In this round I calculated maximum atomic spin moments for 14 crystals of space group R-3m using VASP 6.6.1 with r2SCAN, and I list the values here. I did not relax the structures in this step. They come from an earlier relaxation with PBE+U. Mean atomic masses follow from the formulas alone. They are not output of the calculations. I should add that these calculations say nothing about whether every one of these crystals can be made. Some exist only on paper.

```
crystal       mean atomic mass (u)  max. spin moment of an atom (μB)
Mn3ZnAg2O8                      41                               3.1
Li4ScCo3O8                      24                               0.0
Li3Cr4O8                        24                               2.9
BaSr2Mn10O17                    38                               4.3
Ba4MnRe2O12                     62                               4.5
MnWPb2O6                        75                               4.5
Cs2Co3SnF12                     44                               2.8
Na4CrNi3O8                      28                               2.2
LaV5O12                         33                               1.0
Cs4SrMn3F12                     51                               4.6
Li2Fe3BiO8                      37                               4.1
Ca2MnMoO6                       33                               4.4
Co5CuO8                         35                               2.5
Cs2Mn3AgF12                     43                               3.8
```

- As far as I can see, the maximum atomic spin moment tends to follow the mean atomic mass: where the mean atomic mass is higher, the maximum atomic spin moment is usually larger too.
- The trend does not hold for Cs2Co3SnF12 and Ca2MnMoO6. Although the mean atomic mass of Cs2Co3SnF12 is higher (44 u compared with 33 u), its maximum atomic spin moment of 2.8 μB is smaller than the 4.4 μB of Ca2MnMoO6.
- For the 7 entries that contain manganese, I get a mean maximum atomic spin moment of 4.2 μB. The other crystals give a mean of 2.2 μB.